## Films with (11-20) faces and their surface energy, band gap, mean nearest-neighbour distance and work function

This table covers surface energy, band gap, mean nearest-neighbour distance and work function for 12 films with (11-20) faces. The numbers come from calculations. They were run in VASP 6.6.1 with LDA.

| crystal | crystal structure | film | surface energy (J/m²) | band gap (eV) | mean nearest-neighbour distance (Å) | work function (eV) |
|---|---|---|---|---|---|---|
| NiPt(11-20) | R-3m | 5.3 Å | 2.594 | 0.0 | 2.468 | 5.4 |
| SnPbSb2(11-20) | P-6m2 | 7.7 Å | 0.415 | 0.0 | 2.911 | 4.6 |
| InAlN2(11-20) | R-3m | 4.6 Å | 2.371 | 0.0 | 2.064 | 4.8 |
| CoIr(11-20) | R-3m | 7.8 Å | 3.275 | 0.0 | 2.465 | 5.0 |
| NiSnSb2(11-20) | R3m | 6.3 Å | 0.412 | 0.0 | 2.562 | 4.7 |
| AlGa2Sb3(11-20) | P3m1 | 6.5 Å | 0.692 | 0.0 | 2.630 | 4.9 |
| ZnCu3(11-20) | R-3m | 3.8 Å | 1.855 | 0.0 | 2.413 | 4.4 |
| MgAg(11-20) | R-3m | 4.5 Å | 1.050 | 0.0 | 2.779 | 3.8 |
| Al5Ni2(11-20) | R-3m | 5.6 Å | 1.541 | 0.0 | 2.390 | 4.4 |
| InAg2(11-20) | R3m | 9.1 Å | 0.821 | 0.0 | 2.756 | 4.4 |
| TaNbN2(11-20) | P-6m2 | 8.8 Å | 3.506 | 0.0 | 2.130 | 4.5 |
| MgTiB4(11-20) | P6/mmm | 9.0 Å | 3.724 | 0.0 | 1.908 | 4.7 |

The top value of the surface energy belongs to MgTiB4(11-20): 3.724 J/m². The bottom value belongs to NiSnSb2(11-20): 0.412 J/m². The surface energy tends to go against the mean nearest-neighbour distance. Crystals whose mean nearest-neighbour distance is larger mostly have a surface energy that is lower. Not every pair fits. NiPt(11-20) has the larger mean nearest-neighbour distance, 2.468 Å compared with 2.390 Å for Al5Ni2(11-20). Its surface energy, 2.594 J/m², is higher than the 1.541 J/m² of Al5Ni2(11-20). MgAg(11-20) and NiSnSb2(11-20) break the tendency too. MgAg(11-20) has the larger mean nearest-neighbour distance, with 2.779 Å against 2.562 Å. Yet its surface energy is higher. It is 1.050 J/m², against 0.412 J/m² for NiSnSb2(11-20). 3 of the crystals contain antimony. Their mean surface energy is 0.506 J/m². For the others it is 2.304 J/m².